**Computed mean nearest-neighbour distance, transverse speed of sound and longitudinal speed of sound for crystals that contain chromium**

Using SevenNet with SevenNet-0, we computed the mean nearest-neighbour distance, transverse speed of sound and longitudinal speed of sound of 9 crystals that contain chromium, and the table reports the results.

| crystal | structure | mean nearest-neighbour distance (Å) | transverse speed of sound (km/s) | longitudinal speed of sound (km/s) |
|---|---|---|---|---|
| TiCrC2 | Fd-3m | 2.0773 | 4.3 | 8.581 |
| CrMoC2 | P-3m1 | 2.1218 | 3.5 | 7.165 |
| Nb4Cr4CN3 | Amm2 | 2.0543 | 2.9 | 6.842 |
| V5CrSi2 | P-4m2 | 2.3793 | 3.1 | 6.816 |
| TiNbCrN3 | P3m1 | 2.1229 | 2.8 | 5.928 |
| CrMoSi2 | P2_1 | 2.4612 | 2.2 | 5.877 |
| CrCo10W | Cm | 2.4577 | 2.4 | 4.949 |
| Cr5W2 | C2/m | 2.4912 | 1.5 | 4.709 |
| Cr2PtW | Ama2 | 2.4635 | 1.7 | 4.658 |

Of all entries, TiCrC2 shows the highest transverse speed of sound and Cr5W2 the lowest, at 4.3 km/s and 1.5 km/s respectively. Crystals with a higher longitudinal speed of sound tend to have a higher transverse speed of sound as well, although the trend is not strict. An example that departs from the trend is Nb4Cr4CN3. Its longitudinal speed of sound of 6.842 km/s lies above the 6.816 km/s of V5CrSi2, yet its transverse speed of sound is lower: 2.9 km/s against 3.1 km/s. Averaged over the 3 crystals that contain carbon, the transverse speed of sound is 3.6 km/s. For the remaining crystals, the average is 2.3 km/s.